A table of computed density of states near the Fermi level, density and formation energy for crystals that contain nitrogen

This table gives computed density of states near the Fermi level, density and formation energy for 7 crystals that contain nitrogen. The calculations used PW91 as implemented in ABINIT 10.8.3.

\begin{tabular}{lrrr}
\hline
crystal & DOS within 0.2 eV of the Fermi level (states/eV per atom) & density (g/cm³) & formation energy (eV/atom) \\
\hline
WN (zinc blende) & 0.949 & 12.941 & 0.1390 \\
HfN (rock salt) & 0.315 & 13.632 & -1.7553 \\
WN (WC type) & 0.533 & 15.841 & -0.1286 \\
TiN (rock salt) & 0.425 & 5.362 & -1.8008 \\
ScN (rock salt) & 0.019 & 4.269 & -2.0007 \\
WN (rock salt) & 0.674 & 15.874 & 0.2752 \\
WN (wurtzite) & 0.697 & 13.813 & -0.1376 \\
\hline
\end{tabular}

The density reaches its maximum of 15.874 g/cm³ for WN (rock salt). Its minimum, 4.269 g/cm³, belongs to ScN. Crystals with a higher formation energy tend to have a higher density. The trend is not strict. WN (zinc blende) and WN (wurtzite) run against this trend. WN (zinc blende) has the higher formation energy (0.1390 eV/atom against -0.1376 eV/atom). Yet its density is lower (12.941 g/cm³ against 13.813 g/cm³). Averaged over the 4 crystals that contain tungsten, the density is 14.617 g/cm³. The other crystals give a mean of 7.754 g/cm³.